Crystals of space group C222: density and mean nearest-neighbour distance

The density and mean nearest-neighbour distance given here for 8 crystals of space group C222 were obtained by calculation, using PET-MAD-S 1.6+D3(BJ) as implemented in UPET. The mean atomic mass needs no calculation. It is given by the formula of each crystal.

```
crystal,mean atomic mass (u),density (g/cm³),mean nearest-neighbour distance (Å)
HfSi2O6,37,3.643,1.6472
Si2SnO6,30,3.112,1.6436
ZrTi3O8,30,4.179,1.9388
TiSi2O6,22,2.383,1.6328
ZrHfF8,42,5.819,2.1036
ZrHf2TiO8,52,6.456,2.0066
Zn3SeS2,57,5.119,2.3836
Y2TaNbO8,48,5.491,2.0073
```

- Crystals with a higher mean atomic mass mostly have a higher density as well, though not in every case.
- Not every pair follows the trend. Zn3SeS2, whose mean atomic mass is higher than that of ZrHfF8 (57 u versus 42 u), has a density of 5.119 g/cm³, which is lower than the 5.819 g/cm³ found for ZrHfF8.
- The lower density of Zn3SeS2 comes from the space its atoms take up. The volume per atom is 18.34 Å³, against 12.03 Å³ for ZrHfF8, which more than offsets the heavier atoms.
- Of all crystals in the table, ZrHf2TiO8 has the highest density (6.456 g/cm³) and TiSi2O6 the lowest (2.383 g/cm³).